Elastic constant C33, density and maximum zone-centre phonon frequency without LO shift of crystals of space group I4mm from calculation

The table lists 11 crystals of space group I4mm with their elastic constant C33, density and maximum zone-centre phonon frequency without LO shift, calculated with MACE-MPA-0+D3(BJ) in MACE. The mean atomic mass is not a result of the calculations. It follows from the formula.

```
crystal    mean atomic mass (u)  C33 (GPa)  density (g/cm³)  max. phonon at Γ, no LO shift (cm⁻¹)
MgSn3O4                    55.6         28             5.25                                533.94
ZnPb3O4                    93.9         30             8.36                                502.37
Na2TlAgO2                  65.0         40             6.22                                496.33
ZnSn7O8                    64.0         57             6.01                                457.40
Na2InAgO2                  50.1         65             4.97                                494.84
MgSn7O8                    61.5         66             5.70                                571.05
ScBiSeO2                   73.0        112             7.37                                499.52
ScBiSO2                    63.6        152             6.90                                535.49
Sr3HfSnO7                  56.0        264             6.40                                716.80
Y2Sc2InN5                  45.3        308             5.82                                626.73
Y2Sc4InN7                  40.8        344             5.43                                620.84
```

Of all entries, Y2Sc4InN7 has the highest elastic constant C33 (344 GPa) and MgSn3O4 has the lowest (28 GPa). Crystals with a higher maximum zone-centre phonon frequency without LO shift mostly have a higher elastic constant C33 as well. For MgSn3O4 and Na2InAgO2, the maximum zone-centre phonon frequency without LO shift is 533.94 cm⁻¹ and 494.84 cm⁻¹, and the elastic constant C33 is 28 GPa and 65 GPa. Here the crystal with the higher maximum zone-centre phonon frequency without LO shift has the lower elastic constant C33, against the tendency.